Results for crystals that contain copper: mean nearest-neighbour distance, density and density of states near the Fermi level

The following table contains the calculated mean nearest-neighbour distance, density and density of states near the Fermi level for 9 crystals that contain copper. All values were obtained with PBE in the unnamed code.

| crystal | structure | mean nearest-neighbour distance (Å) | density (g/cm³) | DOS within 0.2 eV of the Fermi level (states/eV per atom) |
|---|---|---|---|---|
| Hf2Cu | I4/mmm | 2.850 | 12.3 | 0.512 |
| Cu3Ag3Sn2 | P4mm | 2.776 | 9.0 | 0.298 |
| InCu | P4/mmm | 2.867 | 8.3 | 0.368 |
| In3Cu2Ag2Sn | Pmm2 | 2.736 | 8.3 | 0.326 |
| Mn3Cu3SbP2 | P-6 | 2.418 | 7.1 | 0.598 |
| Cu2GePbO4 | P-3m1 | 1.928 | 6.4 | 0.383 |
| Al3Cu5 | P-6m2 | 2.424 | 6.0 | 0.251 |
| Ca2CuOsO6 | Fm-3m | 2.094 | 5.9 | 0.588 |
| AlCu | P3m1 | 2.580 | 5.4 | 0.293 |

- In most cases, a larger mean nearest-neighbour distance was accompanied by a higher density.
- For AlCu and Cu2GePbO4, the relation was reversed: AlCu had the larger mean nearest-neighbour distance (2.580 Å, compared with 1.928 Å), yet its density (5.4 g/cm³) was lower than that of Cu2GePbO4 (6.4 g/cm³).
- The crystals Hf2Cu and InCu had nearly the same mean nearest-neighbour distance (2.850 Å and 2.867 Å) but clearly different values of density (12.3 g/cm³ and 8.3 g/cm³).
- The mean nearest-neighbour distance ranged from 1.928 Å for Cu2GePbO4 to 2.867 Å for InCu.

Volumes from PBE tend to be slightly larger than measured ones, which makes the densities slightly too low. These results do not indicate whether every crystal can be made. Some of the structures exist only as theoretical proposals.